**Memo on maximum gap near the Fermi level, outward shift of the neighbours, defect formation energy and maximum atomic spin moment of cadmium vacancies in crystals that contain oxygen**

Below are the maximum gap near the Fermi level, outward shift of the neighbours, defect formation energy and maximum atomic spin moment for 6 cadmium vacancies in crystals that contain oxygen. All values come from PBE calculations that I ran in the unnamed code.

| crystal | crystal structure | defect | max. gap near the Fermi level (eV) | mean outward shift of neighbours (Å) | defect formation energy (eV) | max. spin moment of an atom (μB) |
|---|---|---|---|---|---|---|
| ZnCdO2 | Pmm2 | Cd vacancy, +1% biaxial strain in the (100) plane, cell of 31 atoms | 0.215 | 0.15 | 4.4 | 0.259 |
| Cd2SnO4 | Pbam | Cd vacancy, cell of 27 atoms | 0.457 | 0.15 | 4.3 | 0.256 |
| MgZn3Cd2O6 | Cm | Cd vacancy (site 2 of 2), cell of 35 atoms | 0.786 | 0.08 | 4.5 | 0.274 |
| In2CdO4 | spinel | Cd vacancy, cell of 27 atoms | 0.860 | 0.13 | 5.5 | 0.436 |
| MgZnCdO3 | P3m1 | Cd vacancy, cell of 23 atoms | 1.313 | 0.10 | 3.4 | 0.245 |
| ScInCdO4 | R3m | Cd vacancy, cell of 27 atoms | 1.423 | 0.15 | 5.1 | 0.441 |

The Cd vacancy in In2CdO4 has the highest defect formation energy in the table, at 5.5 eV, and the Cd vacancy in MgZnCdO3 the lowest defect formation energy, at 3.4 eV. In general, a larger maximum atomic spin moment goes with a higher defect formation energy in this set, with some exceptions. I find that the Cd vacancy in ScInCdO4 and the Cd vacancy in In2CdO4 break the tendency. The Cd vacancy in ScInCdO4 has the larger maximum atomic spin moment (0.441 μB to 0.436 μB), while its defect formation energy, 5.1 eV, is lower than that of the Cd vacancy in In2CdO4, 5.5 eV. Mean defect formation energy: 4.1 eV for the 3 crystals that contain zinc, 5.0 eV for the others. For the defects, which are neutral, the energies assume exchange of atoms with the pure elements.